**Table of ionisation energy, band gap and surface energy for films that contain lithium**

For 10 films that contain lithium, the table gives the ionisation energy, band gap and surface energy. The values come from calculations with PBE, carried out in GPAW.

```
crystal           crystal structure    film  ionisation energy (eV)  band gap (eV)  surface energy (J/m²)
LiBeP(100)                   P4/nmm   5.4 Å                     4.5           0.82                  0.792
Li3P(11-20)                P6_3/mmc   6.3 Å                     4.1           0.99                  0.774
LiCuH2(110)                   I-42d   7.5 Å                     4.2           1.61                  0.551
BaLiBi(10-10)                 P-62m  14.5 Å                     2.6           0.49                  0.519
Li3Bi(0001)                P6_3/mmc   4.3 Å                     3.0           0.93                  0.356
Li2S(111)              antifluorite  16.5 Å                     4.6           3.58                  0.327
LiGaAsI(11-20)                  R3m   8.3 Å                     5.1           1.37                  0.323
Li2CO3(001)                    C2/c   5.8 Å                     5.7           5.28                  0.294
LiCl(110)                 rock salt  10.7 Å                     6.8           5.16                  0.292
NaLiAl2S4(11-20)               P3m1   7.7 Å                     5.8           2.42                  0.072
```

Of all crystals in the table, LiBeP(100) has the highest surface energy, at 0.792 J/m². The lowest surface energy belongs to NaLiAl2S4(11-20), at 0.072 J/m². Where the ionisation energy is higher, the surface energy is usually lower. One exception is LiBeP(100). Its ionisation energy of 4.5 eV exceeds the 2.6 eV of BaLiBi(10-10), but its surface energy (0.792 J/m²) is higher than that of BaLiBi(10-10) (0.519 J/m²). The comparison of LiCuH2(110) and Li3Bi(0001) likewise runs against the tendency. LiCuH2(110) has an ionisation energy of 4.2 eV, which is higher than the 3.0 eV of Li3Bi(0001). Its surface energy of 0.551 J/m² is nevertheless higher than the 0.356 J/m² of Li3Bi(0001).